Using VASP with PBE, we calculated the substitution energy, distance to the site's neighbours and density of states near the Fermi level of 15 scandium-doped crystals. The table summarizes the values.

```
crystal   crystal structure                                                             defect  substitution energy (eV)  mean distance to neighbours (Å)  DOS within 0.4 eV of the Fermi level (states/eV per atom)
Al3PN2                 P3m1                                         Sc-doped, cell of 36 atoms                    −1.276                            2.169                                                        0.1
HfC               rock salt                                         Sc-doped, cell of 32 atoms                     1.097                            2.345                                                        0.2
YB2C2                P4/mbm                                         Sc-doped, cell of 40 atoms                     0.525                            2.675                                                        0.2
HfTaNbC3              P-3m1                                         Sc-doped, cell of 36 atoms                     0.683                            2.314                                                        0.3
HfN               rock salt                                         Sc-doped, cell of 32 atoms                    −0.837                            2.267                                                        0.3
TaNbC2                 R-3m                                         Sc-doped, cell of 28 atoms                    −0.834                            2.274                                                        0.3
ZrN                  I4/mmm  Sc-doped, +3% biaxial strain in the (001) plane, cell of 32 atoms                    −0.469                            2.320                                                        0.3
IrWO4                  Cmmm                                         Sc-doped, cell of 24 atoms                    −4.338                            2.122                                                        0.4
Hf2TaWC3                R3m                                         Sc-doped, cell of 28 atoms                    −0.078                            2.284                                                        0.4
Ta2Si                I4/mcm                                         Sc-doped, cell of 24 atoms                    −0.003                            3.046                                                        0.6
TiSi                   Cmmm                                         Sc-doped, cell of 32 atoms                     0.269                            2.825                                                        0.6
CaPt2           cubic Laves                                         Sc-doped, cell of 24 atoms                     0.215                            3.189                                                        0.6
HfRh3            Cu3Au type                                         Sc-doped, cell of 32 atoms                     0.702                            2.791                                                        0.9
ZrHf                WC type                                         Sc-doped, cell of 36 atoms                    −0.106                            3.189                                                        1.0
Ti                      hcp                                         Sc-doped, cell of 36 atoms                     0.227                            2.953                                                        1.2
```

The density of states near the Fermi level and the distance to the site's neighbours mostly move in the same direction. A crystal with a higher density of states near the Fermi level usually also has a larger distance to the site's neighbours. One exception: Sc-doped IrWO4 has a higher density of states near the Fermi level than Sc-doped HfC (0.4 states/eV per atom against 0.2 states/eV per atom), while the distance to the site's neighbours of Sc-doped IrWO4 is smaller (2.122 Å against 2.345 Å). In the comparison of Sc-doped Hf2TaWC3 with Sc-doped YB2C2, the tendency is broken as well. The density of states near the Fermi level is 0.4 states/eV per atom for Sc-doped Hf2TaWC3 and 0.2 states/eV per atom for Sc-doped YB2C2, so Sc-doped Hf2TaWC3 has the higher density of states near the Fermi level. The distance to the site's neighbours of Sc-doped Hf2TaWC3 is still smaller, with 2.284 Å against 2.675 Å. Of the crystals in the table, 3 contain nitrogen. Their mean distance to the site's neighbours is 2.252 Å, while the remaining crystals average 2.667 Å. The defects are neutral, and their energies are given for atoms exchanged with the pure elements.